Comparing volume per atom and band gap across crystals of space group Pnma that contain tin

The following table covers 9 crystals of space group Pnma that contain tin. It shows their calculated volume per atom and band gap, obtained with PBEsol in Quantum ESPRESSO. The mean atomic mass follows from the formula alone. No calculation of the crystal is needed for it.

| crystal | volume per atom (Å³) | mean atomic mass (u) | band gap (eV) |
|---|---|---|---|
| Sc2SnO5 | 14.8 | 36 | 2.978 |
| Al2SnO5 | 11.8 | 32 | 2.543 |
| K2SnO3 | 17.3 | 41 | 2.306 |
| SrSnO3 | 13.2 | 51 | 2.011 |
| ZnSnO3 | 11.1 | 46 | 1.276 |
| In2SnO5 | 14.1 | 54 | 0.984 |
| SnS | 23.4 | 75 | 0.603 |
| Ba2Sn | 42.0 | 131 | 0.000 |
| PdSn | 18.9 | 113 | 0.000 |

Most crystals with a larger band gap have a lower mean atomic mass. This is a tendency, not a strict rule. The tendency does not hold everywhere. Take Sc2SnO5 and Al2SnO5. The band gap of Sc2SnO5 is 2.978 eV and that of Al2SnO5 is 2.543 eV, so Sc2SnO5 has the larger band gap. Even so, the mean atomic mass of Sc2SnO5 is higher than that of Al2SnO5, 36 u compared with 32 u. The 6 crystals that contain oxygen have a mean band gap of 2.016 eV. For the rest, the mean is 0.201 eV.